Calculated lattice parameter a and density for crystals with the Heusler structure that contain germanium

We calculate the lattice parameter a and density of 12 crystals with the Heusler structure that contain germanium with PBEsol in GPAW 26.7.0 and collect the values in the table below.

| crystal | a (Å) | density (g/cm³) |
|---|---|---|
| MnCo2Ge | 5.67 | 8.953 |
| LiPt2Ge | 6.02 | 14.270 |
| AuPd2Ge | 6.28 | 12.934 |
| MnFe2Ge | 5.64 | 8.880 |
| BeCo2Ge | 5.45 | 8.204 |
| AgPd2Ge | 6.23 | 10.828 |
| LiPd2Ge | 6.00 | 8.997 |
| LiNi2Ge | 5.62 | 7.384 |
| ZnCo2Ge | 5.67 | 9.339 |
| MnPd2Ge | 6.13 | 9.836 |
| Co2PdGe | 5.82 | 10.028 |
| MnNi2Ge | 5.72 | 8.677 |

LiNi2Ge shows the lowest density, 7.384 g/cm³, and LiPt2Ge the highest, 14.270 g/cm³. A larger lattice parameter a tends to go with a higher density. AgPd2Ge breaks the pattern relative to LiPt2Ge. Its lattice parameter a is larger (6.23 Å against 6.02 Å), and still its density is lower (10.828 g/cm³ against 14.270 g/cm³). LiPt2Ge and LiPd2Ge have nearly the same lattice parameter a (6.02 Å and 6.00 Å) but clearly different densities (14.270 g/cm³ and 8.997 g/cm³). The series LiNi2Ge 7.384 g/cm³, LiPd2Ge 8.997 g/cm³, LiPt2Ge 14.270 g/cm³ replaces one element by the next heavier member of its group, and the density increases each time.